Using GPAW 26.7.0 at the revPBE level, we obtained the minimum direct gaps of 7 crystals that contain silver, as listed below. For the geometries, we relied on an earlier relaxation with PBE. Only the mean atomic mass is derived from the formula, not from the calculations.

```
crystal     structure  mean atomic mass (u)  minimum direct gap (eV)
LiAgH2O2           Pm                    25                     1.59
KAgH2O2            Pm                    30                     1.26
LiAgGeO3         Pmm2                    39                     1.19
Li3AgBrCl3       I4mm                    39                     3.35
InAgS2          I-42d                    72                     0.41
Cs2LaAgCl6      Fm-3m                    73                     3.61
Cs3KAg2Sb2         Pm                   112                     1.18
```

In the present data, minimum direct gap and mean atomic mass vary largely independently of each other. Although their minimum direct gaps are almost equal, 1.19 eV for LiAgGeO3 and 1.18 eV for Cs3KAg2Sb2, the mean atomic masses differ markedly: 39 u against 112 u. Cs2LaAgCl6 shows the largest minimum direct gap in the set, 3.61 eV, and InAgS2 the smallest, 0.41 eV.